### Selected films that contain aluminium and their calculated minimum direct gap, ionisation energy and surface energy

The following table presents the minimum direct gap, ionisation energy and surface energy of 8 films that contain aluminium, as calculated with PBEsol using VASP.

```
crystal,crystal structure,film,minimum direct gap (eV),ionisation energy (eV),surface energy (J/m²)
Sc4AlN5(010),Immm,6.7 Å,0.35,3.7,1.280
AlInAs2(11-20),P3m1,12.4 Å,1.13,5.1,0.553
AlInAsP(11-20),R3m,12.2 Å,1.28,5.2,0.622
ScAlN2(11-20),R-3m,6.0 Å,1.53,4.0,2.650
AlGaAsP(11-20),P3m1,7.9 Å,1.59,5.5,0.727
AlInSbP(11-20),P3m1,4.2 Å,1.78,5.4,0.493
AlIn2P2N(11-20),P3m1,3.8 Å,1.88,5.6,0.605
Al3AsP2(100),Imm2,3.9 Å,2.24,5.9,0.754
```

The table shows a tendency for the ionisation energy to increase along with the minimum direct gap, such that crystals with a larger minimum direct gap mostly have a higher ionisation energy. A counterexample is provided by ScAlN2(11-20) and AlInAs2(11-20). With a minimum direct gap of 1.53 eV, ScAlN2(11-20) exceeds the 1.13 eV of AlInAs2(11-20) in this respect, yet its ionisation energy is lower: 4.0 eV, as opposed to 5.1 eV for AlInAs2(11-20). The highest ionisation energy in the table belongs to Al3AsP2(100), with 5.9 eV. The lowest ionisation energy is that of Sc4AlN5(010), with 3.7 eV.